# Computed elastic constant C11, minimum optical phonon frequency and elastic constant C33 of crystals that contain germanium

Calculations with PET-OMAD-S in UPET give the elastic constant C11, minimum optical phonon frequency and elastic constant C33 of 8 crystals that contain germanium. The table collects the results. The mean atomic mass is not a result of the calculations. It follows directly from the formula.

\begin{tabular}{lrrrr}
\hline
crystal & C11 (GPa) & mean atomic mass (u) & min. optical phonon at Γ (cm⁻¹) & C33 (GPa) \\
\hline
PdIrGe (P4/nmm) & 234.81 & 124 & 32.93 & 305 \\
Mg3ZnGe2O8 (R-3m) & 303.03 & 29 & 135.49 & 302 \\
Zn4Si3GeN8 (P-4) & 288.30 & 33 & 140.46 & 276 \\
HfGeS (P4/nmm) & 214.74 & 94 & 90.26 & 252 \\
Si7Ge4PbC4 (P3m1) & 115.73 & 46 & 14.33 & 177 \\
SiGe3S8 (R-3m) & 122.34 & 42 & 95.43 & 141 \\
Ge6SeS5 (P-3m1) & 117.02 & 56 & -86.93 & 95 \\
GePbP2 (I-42d) & 104.34 & 85 & 30.76 & 31 \\
\hline
\end{tabular}

Among these crystals, the minimum optical phonon frequency of Zn4Si3GeN8 is highest, namely 140.46 cm⁻¹. That of Ge6SeS5 is lowest, namely -86.93 cm⁻¹. Crystals with a higher elastic constant C11 tend to have a higher minimum optical phonon frequency as well. The rule is not strict. Not every pair follows this. PdIrGe has an elastic constant C11 of 234.81 GPa, and SiGe3S8 one of 122.34 GPa. The minimum optical phonon frequency of PdIrGe is lower, however, at 32.93 cm⁻¹ compared with 95.43 cm⁻¹. A similar elastic constant C11 does not imply a similar minimum optical phonon frequency. For Si7Ge4PbC4 the values are 115.73 GPa and 14.33 cm⁻¹. For Ge6SeS5 they are 117.02 GPa and -86.93 cm⁻¹.

A negative entry among the phonon frequencies marks an imaginary frequency. Its presence indicates that the structure, as given, is not stable.